The table lists the density, band gap and lattice parameter a of 9 crystals of space group I4_1/a that contain oxygen, calculated with PW91 in SIESTA 5.4.2. The mean atomic mass is not a calculated result but follows directly from the formula.

| crystal | mean atomic mass (u) | density (g/cm³) | band gap (eV) | a (Å) |
|---|---|---|---|---|
| HfSiO4 | 45.10 | 7.561 | 4.8 | 4.753 |
| ZrHfO4 | 55.62 | 8.077 | 4.2 | 5.111 |
| ZrSiO4 | 30.55 | 5.045 | 4.1 | 4.773 |
| HfTiO4 | 48.39 | 7.413 | 3.2 | 4.977 |
| HfSnO4 | 60.20 | 8.513 | 2.6 | 5.137 |
| CaAu2O4 | 71.14 | 8.854 | 1.5 | 6.061 |
| SrAu2O4 | 77.94 | 8.979 | 1.4 | 6.257 |
| BaAu2O4 | 85.04 | 8.974 | 1.3 | 6.504 |
| Au2PbO4 | 95.02 | 10.705 | 0.2 | 6.310 |

The mean atomic mass and the lattice parameter a tend to rise together: a higher mean atomic mass usually comes with a larger lattice parameter a. HfSiO4 does not follow this tendency: its mean atomic mass is higher than that of ZrSiO4 (45.10 u compared with 30.55 u), yet its lattice parameter a is smaller (4.753 Å compared with 4.773 Å).